**Crystals of space group Pm and their calculated density and shear modulus**

Listed below are the density and shear modulus of 12 crystals of space group Pm, as calculated in SevenNet 0.13.0 with SevenNet-0.

| crystal | density (g/cm³) | shear modulus (GPa) |
|---|---|---|
| ZrSi2GeO8 | 4.99 | 122.3 |
| Al3GaIn4N8 | 5.61 | 71.0 |
| TaNbV2O8 | 5.94 | 52.6 |
| Co3RuSiGe | 8.73 | 47.0 |
| Sc3InO6 | 4.45 | 45.0 |
| NiPt3Si3Ge | 11.15 | 31.8 |
| Mg3Cd5O8 | 5.25 | 26.3 |
| MnZnCo2F8 | 4.28 | 25.9 |
| Be7HgTe8 | 5.52 | 16.0 |
| Cu3Ag3Sn2 | 9.19 | 14.9 |
| CuPb3Te2Se2 | 7.31 | 13.8 |
| CsK3Ag2Bi2 | 4.69 | 5.8 |

For the crystals considered here, the density and the shear modulus vary largely independently of each other.

It should be borne in mind that these calculations cannot show whether every crystal considered here can be made. Some are known only as hypothetical structures.